**Calculated outward shift of the neighbours and density of states near the Fermi level for sodium vacancies**

Here are calculated outward shift of the neighbours and density of states near the Fermi level for 10 sodium vacancies. The calculations were done with PBE in VASP 6.6.1.

```json
[
  {"crystal": "NaAlSi", "crystal structure": "Cmme", "defect": "Na vacancy, −1% biaxial strain in the (110) plane, cell of 23 atoms", "mean outward shift of neighbours (Å)": -0.05, "DOS within 0.4 eV of the Fermi level (states/eV per atom)": 0.19},
  {"crystal": "NaAu2", "crystal structure": "cubic Laves", "defect": "Na vacancy, cell of 23 atoms", "mean outward shift of neighbours (Å)": -0.03, "DOS within 0.4 eV of the Fermi level (states/eV per atom)": 0.26},
  {"crystal": "NaLiAg6", "crystal structure": "C2/m", "defect": "Na vacancy, cell of 31 atoms", "mean outward shift of neighbours (Å)": -0.07, "DOS within 0.4 eV of the Fermi level (states/eV per atom)": 0.27},
  {"crystal": "NaAg2", "crystal structure": "cubic Laves", "defect": "Na vacancy, cell of 23 atoms", "mean outward shift of neighbours (Å)": -0.02, "DOS within 0.4 eV of the Fermi level (states/eV per atom)": 0.29},
  {"crystal": "NaPt3B", "crystal structure": "P6/mmm", "defect": "Na vacancy (14-fold site), cell of 29 atoms", "mean outward shift of neighbours (Å)": -0.05, "DOS within 0.4 eV of the Fermi level (states/eV per atom)": 0.31},
  {"crystal": "NaCd3", "crystal structure": "Fm-3m", "defect": "Na vacancy, cell of 31 atoms", "mean outward shift of neighbours (Å)": -0.32, "DOS within 0.4 eV of the Fermi level (states/eV per atom)": 0.33},
  {"crystal": "NaIn2", "crystal structure": "P6/mmm", "defect": "Na vacancy, cell of 35 atoms", "mean outward shift of neighbours (Å)": -0.08, "DOS within 0.4 eV of the Fermi level (states/eV per atom)": 0.42},
  {"crystal": "NaCrN2", "crystal structure": "I-42d", "defect": "Na vacancy, cell of 31 atoms", "mean outward shift of neighbours (Å)": 0.06, "DOS within 0.4 eV of the Fermi level (states/eV per atom)": 0.43},
  {"crystal": "NaCuAs", "crystal structure": "P6_3/mmc", "defect": "Na vacancy, cell of 23 atoms", "mean outward shift of neighbours (Å)": -0.01, "DOS within 0.4 eV of the Fermi level (states/eV per atom)": 0.63},
  {"crystal": "Na2Re2AsP", "crystal structure": "P4mm", "defect": "Na vacancy (next to 1 As, 4 Na, 4 P and 4 Re), +3% biaxial strain in the (001) plane, cell of 23 atoms", "mean outward shift of neighbours (Å)": -0.04, "DOS within 0.4 eV of the Fermi level (states/eV per atom)": 0.64}
]
```

Of all entries, the Na vacancy in NaCrN2 has the largest outward shift of the neighbours, at 0.06 Å, and the Na vacancy in NaCd3 has the smallest, at -0.32 Å. In this set, density of states near the Fermi level and outward shift of the neighbours do not seem to be related in any clear way.